The shear modulus, elastic constant C33, elastic constant C12 and phonon-limited resistivity at 300 K shown here were obtained from PBEsol calculations in the unnamed code for 15 crystals that contain iridium.

```
crystal              shear modulus (GPa)  C33 (GPa)  C12 (GPa)  resistivity from phonons at 300 K (μΩ cm)
Al3NiAgIr (P4mm)                   68.78     165.44      103.0                                      10.12
Zr3Al3PdIr2 (P-62m)                55.16     168.31      105.0                                      53.09
Al3NiCuIr (P4mm)                   91.68     246.82      140.2                                      10.61
Ti5Ir3 (P4/mmm)                    65.32     261.59      200.8                                      49.39
Al2Ir (P-62m)                      80.51     277.13      169.3                                      10.35
AlGaIr2 (P4/mmm)                   67.23     292.32      225.8                                       8.65
AlCuAgIr (P3m1)                    70.39     296.19      123.3                                      11.03
AgIr2W (P4/mmm)                   109.62     337.35      130.5                                      15.32
Cu2Ir (CdI2 type)                  97.56     360.35      176.0                                       8.91
Cu2RhIr (P3m1)                    104.43     376.04      180.9                                      12.26
Al4CuIr5 (P4/mmm)                 129.28     387.98      171.1                                       7.27
AgRhIr2 (P3m1)                    111.64     420.66      180.3                                       8.46
NiIr3 (P4/mmm)                    195.26     461.43      177.3                                       7.65
NbRhIr2 (P4/mmm)                  202.71     516.66      210.9                                       7.83
IrRu2 (CdI2 type)                 239.63     747.62      204.4                                       8.04
```

- Zr3Al3PdIr2 had the highest phonon-limited resistivity at 300 K of all the crystals, 53.09 μΩ cm, whereas the phonon-limited resistivity at 300 K of Al4CuIr5 was the lowest, 7.27 μΩ cm.
- When the crystals were compared, those with a higher phonon-limited resistivity at 300 K mostly had a lower shear modulus.
- AgIr2W and AlGaIr2 went against this. With 15.32 μΩ cm, AgIr2W had a higher phonon-limited resistivity at 300 K than AlGaIr2, which had 8.65 μΩ cm. Even so, the shear modulus of AgIr2W, 109.62 GPa, was higher than that of AlGaIr2, 67.23 GPa.